**Effective electron mass, energy above the bulk and mean nearest-neighbour distance for a set of sheets that contain gallium**

For 7 sheets that contain gallium, the effective electron mass, energy above the bulk and mean nearest-neighbour distance given here were calculated with LDA, using CP2K.

| crystal | form | electron mass (mₑ) | energy above the bulk (J/m²) | mean nearest-neighbour distance (Å) |
|---|---|---|---|---|
| GaInSe2 | 4 layers | 0.13 | 0.164 | 2.54 |
| GaTe | single layer | 0.26 | 0.151 | 2.52 |
| Ga2TeSe | 2 layers | 0.13 | 0.170 | 2.48 |
| GaSe | single layer | 0.14 | 0.147 | 2.42 |
| Ga4Se3S | 2 layers | 0.17 | 0.153 | 2.39 |
| GaS | 2 layers | 0.50 | 0.168 | 2.31 |
| GaB3AsN3 | single layer | 0.58 | 0.242 | 1.55 |

Averaged over the 4 crystals that contain selenium, the effective electron mass is 0.14 mₑ, compared with 0.45 mₑ for the rest. In general, the effective electron mass tends to be smaller where the mean nearest-neighbour distance is larger, though not in every case. Not every pair follows the pattern. For GaTe and GaSe, the mean nearest-neighbour distances are 2.52 Å and 2.42 Å, so GaTe has the larger mean nearest-neighbour distance, yet the effective electron masses are 0.26 mₑ and 0.14 mₑ, and the effective electron mass of GaTe is the larger one.